Below are the longitudinal speed of sound, bulk modulus and Poisson's ratio of 9 crystals of space group Cm, all calculated in MACE at the MACE-MPA-0 level.

| crystal | longitudinal speed of sound (km/s) | bulk modulus (GPa) | Poisson's ratio |
|---|---|---|---|
| AlGa3GeSb2Te | 4.0 | 48.39 | 0.2900 |
| Zn4Cd2Te2SeS3 | 3.8 | 46.21 | 0.3242 |
| AlGa3InSbAs4 | 4.3 | 55.64 | 0.2923 |
| Al5CoAg | 5.3 | 89.72 | 0.3441 |
| Co2NiCu | 5.9 | 187.56 | 0.2938 |
| MnIn2AgSeS3 | 3.6 | 44.29 | 0.3876 |
| CuSn5O6 | 2.8 | 27.97 | 0.3440 |
| ZrTa3Nb2N3 | 5.8 | 261.15 | 0.3376 |
| W4MoC5 | 7.3 | 465.46 | 0.2859 |

The longitudinal speed of sound ranges from 2.8 km/s for CuSn5O6 to 7.3 km/s for W4MoC5. The bulk modulus mostly rises with the longitudinal speed of sound: a higher longitudinal speed of sound tends to come with a higher bulk modulus. The trend fails for Co2NiCu against ZrTa3Nb2N3. With the higher longitudinal speed of sound (5.9 km/s against 5.8 km/s), Co2NiCu has the lower bulk modulus (187.56 GPa against 261.15 GPa).